### A table of substitution energy, distance to the site's neighbours and change in volume per atom for cadmium-doped crystals

Below you will find 15 cadmium-doped crystals, together with their substitution energy, distance to the site's neighbours and change in volume per atom. These numbers were calculated using VASP 6.6.1 and r2SCAN.

| crystal | crystal structure | defect | substitution energy (eV) | mean distance to neighbours (Å) | change in volume (%) |
|---|---|---|---|---|---|
| AlInSbP | P3m1 | Cd-doped, cell of 36 atoms | 0.1 | 2.68 | -0.92 |
| Zn2SeS | P-4m2 | Cd-doped, cell of 32 atoms | 0.4 | 2.52 | 1.64 |
| LiAuSn2 | P-3m1 | Cd-doped, cell of 36 atoms | 0.8 | 2.99 | 0.96 |
| InI | Cmcm | Cd-doped, cell of 28 atoms | 0.9 | 3.30 | -2.43 |
| AlPd | CsCl type | Cd-doped, cell of 32 atoms | 1.0 | 2.76 | 1.37 |
| Zn4GeSnO8 | F-43m | Cd-doped, cell of 28 atoms | 1.1 | 2.25 | 2.60 |
| GaIn2P3 | P3m1 | Cd-doped, cell of 24 atoms | 1.1 | 2.52 | -0.32 |
| CaCuP | P6_3/mmc | Cd-doped, cell of 24 atoms | 1.5 | 2.47 | 3.13 |
| Al5As4P | R3m | Cd-doped, cell of 30 atoms | 1.8 | 2.60 | 1.28 |
| NaLuS2 | R-3m | Cd-doped, cell of 28 atoms | 3.1 | 2.85 | -0.18 |
| GaInN2 | I-42d | Cd-doped, cell of 32 atoms | 3.7 | 2.21 | 1.99 |
| Al2Ga3InN6 | P3m1 | Cd-doped, cell of 48 atoms | 3.7 | 2.17 | 1.31 |
| Na2TaO3 | C2/m | Cd-doped, cell of 36 atoms | 3.9 | 2.43 | 2.11 |
| Sc2AlInN4 | Pmm2 | Cd-doped, cell of 32 atoms | 4.0 | 2.38 | 2.79 |
| InAlN2 | P3m1 | Cd-doped, cell of 36 atoms | 4.8 | 2.27 | 2.22 |

The largest distance to the site's neighbours in this table is that of Cd-doped InI, 3.30 Å, while the smallest is that of Cd-doped Al2Ga3InN6, 2.17 Å. There is a tendency here: the larger the change in volume per atom, the smaller the distance to the site's neighbours. It does not hold for every pair. Not every pair follows this. The distance to the site's neighbours of Cd-doped CaCuP (2.47 Å) is larger than that of Cd-doped Al2Ga3InN6 (2.17 Å), even though Cd-doped CaCuP has a larger change in volume per atom, 3.13 % against 1.31 %. Among the crystals in the table, 4 contain nitrogen. Their mean distance to the site's neighbours is 2.26 Å, whereas the mean for the others is 2.67 Å.

The defects are neutral, and their energies are for atoms exchanged with the pure elements.